For 6 crystals with the Heusler structure, the elastic constant C44, shear modulus and minimum direct gap were calculated with r2SCAN using GPAW. The results are given in the table. The mean atomic mass in the table is determined by the composition alone and is not an output of the calculations.

```
crystal  C44 (GPa)  shear modulus (GPa)  minimum direct gap (eV)  mean atomic mass (u)
NaLi2P        33.3                30.17                      3.0                 16.96
NaLi2As       32.1                27.72                      2.3                 27.95
Cs2BrCl        7.7                 9.30                      5.6                 95.29
CsNa2Bi        6.0                 8.56                      0.7                 96.97
CsNa2Sb        5.7                 8.76                      1.4                 75.16
Cs2IBr         5.1                 6.62                      4.8                118.16
```

- The shear modulus ranges from 6.62 GPa for Cs2IBr to 30.17 GPa for NaLi2P.
- A higher mean atomic mass is mostly accompanied by a lower shear modulus in this table.
- An exception is Cs2BrCl: its mean atomic mass is higher than that of CsNa2Sb (95.29 u against 75.16 u), yet its shear modulus is higher (9.30 GPa against 8.76 GPa).